Computed minimum direct gap and electron affinity across films with (001) faces

Listed below are the minimum direct gap and electron affinity of 7 films with (001) faces. The numbers come from calculations with HSE03 as the method and VASP as the code. The geometries come from a prior relaxation with r2SCAN, a method other than the one used for the properties.

| crystal | crystal structure | film | minimum direct gap (eV) | electron affinity (eV) |
|---|---|---|---|---|
| GaAs(001) | Pa-3 | 10.6 Å | 1.1 | 4.0 |
| Si(001) | Ia-3 | 6.7 Å, H-capped | 1.7 | 3.4 |
| AlSiP3(001) | Pnma | 6.1 Å | 1.9 | 3.8 |
| InAs(001) | Pa-3 | 3.8 Å | 2.3 | 3.4 |
| YbTe(001) | rock salt | 6.2 Å | 2.5 | 2.8 |
| BiVO4(001) | I4_1/a | 5.8 Å | 3.8 | 4.3 |
| NbInO4(001) | P2/c | 10.3 Å | 3.9 | 3.8 |

In the electron affinity column, the top value is found for BiVO4(001) and the bottom value for YbTe(001), 4.3 eV and 2.8 eV respectively. In these data the electron affinity does not follow the minimum direct gap in any evident way.